For 14 films that contain indium I calculated the surface energy and work function with PBEsol, using the unnamed code. The results are in the table below.

| crystal | crystal structure | film | surface energy (J/m²) | work function (eV) |
|---|---|---|---|---|
| Ti2InC(11-20) | P6_3/mmc | 7.8 Å | 2.46 | 3.44 |
| ScInN2(010) | C2/m | 8.1 Å | 2.29 | 4.26 |
| InAlN2(11-20) | R-3m | 9.2 Å | 1.96 | 4.56 |
| Hf2InPt2Sb(110) | I-42d | 6.7 Å | 1.88 | 4.36 |
| InPt3(311) | Cu3Au type | 4.8 Å | 1.82 | 4.90 |
| In3Ru(100) | P4_2/mnm | 10.5 Å | 1.55 | 4.11 |
| In2Ag(100) | I4/mcm | 13.6 Å | 0.76 | 4.07 |
| InAuSn(11-20) | R-3m | 7.0 Å | 0.64 | 4.33 |
| InS(010) | Pnnm | 5.3 Å | 0.61 | 4.55 |
| In5Ag2(001) | C2/m | 7.1 Å | 0.54 | 4.21 |
| GaIn(110) | CsCl type | 10.0 Å | 0.43 | 3.92 |
| InSn(010) | C2/m | 6.7 Å | 0.43 | 4.05 |
| InTlBi2(100) | Pmma | 7.2 Å | 0.39 | 4.09 |
| InPb4Te5(110) | I4/mmm | 6.4 Å | 0.19 | 4.33 |

Of all entries, InPt3(311) has the largest work function, at 4.90 eV, and Ti2InC(11-20) has the smallest, at 3.44 eV. I see no clear relation between surface energy and work function in this table.